## Data set of crystals of space group I4/mmm that contain sulfur with longitudinal speed of sound, Poisson's ratio and mean nearest-neighbour distance

Each row holds one of 9 crystals of space group I4/mmm that contain sulfur, together with its longitudinal speed of sound, Poisson's ratio and mean nearest-neighbour distance. The values come from PBEsol calculations run in VASP 6.6.1.

| crystal | longitudinal speed of sound (km/s) | Poisson's ratio | mean nearest-neighbour distance (Å) |
|---|---|---|---|
| Pb4TeSe2S | 3.32 | 0.2669 | 3.0008 |
| TlCu2S2 | 3.32 | 0.3155 | 2.5075 |
| Pb5Se4S | 3.41 | 0.2645 | 3.0056 |
| Pb5Se3S2 | 3.47 | 0.2657 | 2.9674 |
| SnPb2SeS2 | 3.70 | 0.2734 | 2.9213 |
| Cd3PbSe2S2 | 3.99 | 0.3025 | 2.7623 |
| Sn4PbS5 | 4.22 | 0.2784 | 2.8412 |
| BaCu2S2 | 4.56 | 0.3013 | 2.5345 |
| W2S5O | 5.95 | 0.3328 | 2.1692 |

Crystals with a larger mean nearest-neighbour distance mostly have a lower Poisson's ratio, though not every pair follows this. Against this tendency, Pb4TeSe2S has a larger mean nearest-neighbour distance than Pb5Se3S2 (3.0008 Å against 2.9674 Å) but a higher Poisson's ratio (0.2669 against 0.2657). The largest mean nearest-neighbour distance in the table belongs to Pb5Se4S, at 3.0056 Å, and the smallest to W2S5O, at 2.1692 Å.